### Table of crystals that contain selenium with density, formation energy and mean nearest-neighbour distance

The table below lists the density, formation energy and mean nearest-neighbour distance of 12 crystals that contain selenium, all calculated with PET-OMat-S in UPET.

```
crystal         structure  density (g/cm³)  formation energy (eV/atom)  mean nearest-neighbour distance (Å)
CrMoSe2C2            P2/m            6.183                        0.60                                 2.12
BiPSe4               Cmcm            4.735                       -0.09                                 2.31
Ge8Te4SeS3           R-3m            5.508                       -0.11                                 2.83
Bi2Sb2Te3Se3           Cm            6.353                       -0.23                                 2.94
GaPSe4                I-4            4.087                       -0.29                                 2.28
ZnSnTeSe               Pm            5.215                       -0.35                                 2.57
Sn2Pb3Te4Se           R3m            7.222                       -0.39                                 3.19
CdSn2Pb3Te3Se3       Amm2            7.095                       -0.40                                 3.01
Cd4TeSeS2              Cm            5.073                       -0.57                                 2.63
NbV3Se8              C2/m            5.979                       -0.61                                 2.50
Zn4TeSe2S              P1            4.977                       -0.65                                 2.45
ZnBe3Se2S2            R3m            3.764                       -0.84                                 2.18
```

On the whole, mean nearest-neighbour distance and density rise together here. Where the mean nearest-neighbour distance is larger, the density is usually higher as well. Cd4TeSeS2 and CrMoSe2C2 go against the trend. The mean nearest-neighbour distance is larger for Cd4TeSeS2 (2.63 Å versus 2.12 Å), but the density of Cd4TeSeS2 (5.073 g/cm³) is lower than that of CrMoSe2C2 (6.183 g/cm³). Averaged over the 3 crystals that contain tin, the density comes to 6.511 g/cm³, compared with 5.184 g/cm³ for the remaining ones. If you sort by density, Sn2Pb3Te4Se comes out on top with 7.222 g/cm³ and ZnBe3Se2S2 at the bottom with 3.764 g/cm³.